## Calculation results for point defects in crystals that contain phosphorus, change in volume per atom, distance to the site's neighbours and maximum gap near the Fermi level

Below are 12 point defects in crystals that contain phosphorus. For each, the change in volume per atom, distance to the site's neighbours and maximum gap near the Fermi level were calculated. The calculations used PBEsol in VASP.

| crystal | crystal structure | defect | change in volume (%) | mean distance to neighbours (Å) | max. gap near the Fermi level (eV) |
|---|---|---|---|---|---|
| AlGa3P4 | Pmm2 | Sn-doped, cell of 32 atoms | 1.301 | 2.51 | 1.5 |
| AlP | wurtzite | Sn-doped, cell of 36 atoms | 1.161 | 2.54 | 1.4 |
| Al3Ga2P5 | Imm2 | Si-doped, cell of 30 atoms | −1.055 | 2.28 | 1.3 |
| GaP | wurtzite | 5.56% Cd | 1.008 | 2.48 | 1.2 |
| BP | zinc blende | S-doped, cell of 54 atoms | −0.149 | 1.98 | 1.0 |
| Zn2SiGeP4 | I-4 | B-doped, cell of 32 atoms | −2.801 | 2.02 | 1.0 |
| Ag3PS4 | Pmn2_1 | Se-doped, cell of 32 atoms | 0.066 | 2.22 | 1.0 |
| GaAlP2 | R3m | S-doped, −2.4% biaxial strain in the (0001) plane, cell of 32 atoms | 0.141 | 2.41 | 0.9 |
| Al4Ga3As5P2 | Cm | 25% Sn | 4.146 | 2.66 | 0.8 |
| Al2InP3 | P3m1 | Cd-doped, −2.4% biaxial strain in the (0001) plane, cell of 24 atoms | 0.510 | 2.49 | 0.8 |
| GaInP2 | P3m1 | 12.5% Cd | −0.386 | 2.50 | 0.7 |
| AlGa2In3P6 | P3m1 | Cd-doped, cell of 36 atoms | 0.936 | 2.54 | 0.6 |

For Al4Ga3As5P2 with 25% Sn, the change in volume per atom is 4.146 %. No other crystal here reaches that. At the other end stands B-doped Zn2SiGeP4, with −2.801 %. In most pairs of crystals, the one with the larger change in volume per atom also has the larger distance to the site's neighbours. S-doped GaAlP2 is an exception. Its change in volume per atom is larger than that of GaInP2 with 12.5% Cd, 0.141 % against −0.386 %. Yet its distance to the site's neighbours is smaller, 2.41 Å against 2.50 Å. Averaged over the 7 crystals that contain aluminium, the change in volume per atom is 1.020 %. Averaged over the others, it is −0.452 %.